# Lattice parameter a, density of states near the Fermi level, formation energy and Fermi velocity of crystals with the half-Heusler structure

Below, 10 crystals with the half-Heusler structure are compared by their lattice parameter a, density of states near the Fermi level, formation energy and Fermi velocity. Every entry is a calculated result, obtained with r2SCAN in the unnamed plane-wave code.

| crystal | a (Å) | DOS within 0.2 eV of the Fermi level (states/eV per atom) | formation energy (eV/atom) | mean Fermi velocity (×10⁵ m/s) |
|---|---|---|---|---|
| NiPbC | 5.71 | 0.522 | 1.5390 | 5.58 |
| NiSnC | 5.53 | 0.397 | 1.2814 | 5.22 |
| NiGeC | 5.19 | 0.364 | 1.1061 | 5.63 |
| NiSiC | 5.02 | 0.270 | 0.8869 | 4.88 |
| MgAgSn | 6.48 | 0.346 | −0.1526 | 10.21 |
| ZnNiSb | 5.88 | 0.361 | −0.2389 | 8.86 |
| LiMgBi | 6.51 | 0.202 | −0.3189 | 6.33 |
| DyNiSb | 6.32 | 2.439 | −0.8023 | 0.35 |
| LaPtSn | 6.86 | 1.858 | −1.0129 | 1.72 |
| YPtSn | 6.62 | 0.962 | −1.1411 | 3.36 |

Crystals with a higher formation energy tend to have a smaller lattice parameter a. The tendency does not hold for NiPbC and NiSiC: NiPbC has the higher formation energy, 1.5390 eV/atom against 0.8869 eV/atom, but a larger lattice parameter a, 5.71 Å against 5.02 Å. In the sequence NiSiC 5.02 Å, NiGeC 5.19 Å, NiSnC 5.53 Å, NiPbC 5.71 Å, each replacement down the group raises the lattice parameter a.